# Calculated distance to the site's neighbours and change in volume per atom for point defects in crystals that contain germanium

The table below covers 18 point defects in crystals that contain germanium. Its columns give the distance to the site's neighbours and change in volume per atom. None of these values was measured. They come from PBEsol calculations in Quantum ESPRESSO.

| crystal | crystal structure | defect | mean distance to neighbours (Å) | change in volume (%) |
|---|---|---|---|---|
| LaVGe3 | P6_3/mmc | K-doped, cell of 30 atoms | 3.1298 | 0.2 |
| Ba4GeBr4 | P-43m | 6.25% S | 2.9751 | -0.4 |
| ZrGeTe | P4/nmm | 25% Hf | 2.9254 | -0.3 |
| Nb3Ge | Pm-3n | Al-doped, cell of 32 atoms | 2.8747 | 0.3 |
| MgTiAu2Ge2 | R3m | 25% Sb | 2.7728 | 3.6 |
| Co4Si3Ge | R3 | 6.25% Pt | 2.6138 | 2.0 |
| Si5Ge3 | P-43m | 10% Sb | 2.5952 | 3.5 |
| SiGe7 | R3m | 3.57% As | 2.4900 | 1.1 |
| Cu2GePbS4 | I-4 | 25% Pt, −1.2% biaxial strain in the (001) plane | 2.4496 | -2.3 |
| SiGePbC | P3m1 | 12.5% As, −2.4% biaxial strain in the (0001) plane | 2.4411 | 0.8 |
| CdGeP2 | R3m | Al-doped, cell of 28 atoms | 2.4332 | -0.7 |
| MnCo2Ge | Heusler | 25% V | 2.4321 | 0.8 |
| Si3Ge | Cmcm | 16.7% P | 2.3665 | -1.6 |
| Zn2SiGeN4 | Pc | 12.5% S | 2.3103 | 8.9 |
| BaGe2PbO6 | P4/mmm | 25% Al | 1.9633 | -0.7 |
| ZnGeH6 | R-3 | Sb-doped, cell of 32 atoms | 1.8692 | 9.2 |
| Si5GeN8 | Pm | 12.5% C | 1.8380 | 2.7 |
| GeO2 | Pbcn | Si-doped, cell of 24 atoms | 1.8117 | -2.2 |

There is no clear link between the change in volume per atom and the distance to the site's neighbours here. The change in volume per atom spans a range from -2.3 % for Cu2GePbS4 with 25% Pt to 9.2 % for Sb-doped ZnGeH6.